Comparing effective electron mass, mean nearest-neighbour distance, minimum direct gap and density across crystals that contain magnesium

The table lists the effective electron mass, mean nearest-neighbour distance, minimum direct gap and density of 12 crystals that contain magnesium. All values were calculated with PBE in the unnamed plane-wave code.

\begin{tabular}{lrrrr}
\hline
crystal & electron mass (mₑ) & mean nearest-neighbour distance (Å) & minimum direct gap (eV) & density (g/cm³) \\
\hline
Li6MgO4 (P6\_3mc) & 0.6 & 1.91 & 4.322 & 2.1 \\
MgBe3O4 (Amm2) & 0.5 & 1.67 & 5.285 & 2.8 \\
Mg6ZnS7 (R-3m) & 0.4 & 2.60 & 2.231 & 2.9 \\
Mg3CdO4 (Pm) & 0.3 & 2.01 & 1.760 & 3.9 \\
MgZn2Ge3O6 (P3m1) & 0.4 & 2.00 & 0.478 & 4.1 \\
CaMg2HgS4 (R3m) & 0.4 & 2.70 & 1.631 & 4.3 \\
YMgScO4 (Aem2) & 1.1 & 2.02 & 3.648 & 4.3 \\
Mg4SnO5 (R-3m) & 0.7 & 2.18 & 1.133 & 4.5 \\
Mg2ZnCdTe4 (Cm) & 0.1 & 2.75 & 1.339 & 4.5 \\
MgZn7O8 (Pm) & 0.2 & 2.00 & 0.982 & 5.1 \\
Mg3ZnHg2Te6 (P3m1) & 0.1 & 2.80 & 0.453 & 5.2 \\
Mg2TaAlO6 (Fm-3m) & 0.3 & 2.04 & 1.600 & 5.3 \\
\hline
\end{tabular}

Crystals with a larger minimum direct gap mostly have a lower density. This is a trend, not a strict rule. Mg2TaAlO6 and MgZn2Ge3O6 go against this trend. The minimum direct gap of Mg2TaAlO6 is larger (1.600 eV against 0.478 eV). But its density is higher (5.3 g/cm³ against 4.1 g/cm³). The same happens with YMgScO4 and Mg3CdO4. YMgScO4 has a larger minimum direct gap than Mg3CdO4, 3.648 eV compared with 1.760 eV. Its density is higher, though: 4.3 g/cm³ compared with 3.9 g/cm³.